Below are PET-MAD-S 1.6 results for 8 crystals of space group I4mm that contain silver. The calculations were run in UPET and give the density, mean nearest-neighbour distance, formation energy and lattice parameter c of each crystal.

| crystal | density (g/cm³) | mean nearest-neighbour distance (Å) | formation energy (eV/atom) | c (Å) |
|---|---|---|---|---|
| Rb2InAgBrCl5 | 3.72 | 2.79 | −1.6081 | 10.69 |
| SrAgSi3 | 4.71 | 2.68 | −0.1784 | 10.07 |
| Cs2InAgClF5 | 4.95 | 2.38 | −2.4639 | 9.37 |
| Cs2AgBiI5Br | 5.02 | 3.18 | −1.2027 | 11.80 |
| LaAl3Ag | 5.20 | 2.70 | −0.4732 | 10.80 |
| Na4Ag4Te2SeS | 5.30 | 2.86 | −0.6898 | 14.58 |
| BaIn2AgIr | 8.82 | 2.88 | −0.3426 | 11.88 |
| Cu2AgAuSn2 | 10.12 | 2.70 | 0.0278 | 12.63 |

- Of all crystals listed, Na4Ag4Te2SeS has the largest lattice parameter c (14.58 Å). Cs2InAgClF5 has the smallest lattice parameter c (9.37 Å).
- There is a tendency for lattice parameter c and density to move in the same direction. Crystals with a larger lattice parameter c mostly show a higher density.
- Rb2InAgBrCl5 and Cs2InAgClF5 run against this trend. Rb2InAgBrCl5 has the larger lattice parameter c (10.69 Å against 9.37 Å). Yet its density is lower, at 3.72 g/cm³ against 4.95 g/cm³.
- Cs2AgBiI5Br and BaIn2AgIr have nearly the same lattice parameter c, at 11.80 Å and 11.88 Å. Their densities differ clearly, at 5.02 g/cm³ and 8.82 g/cm³.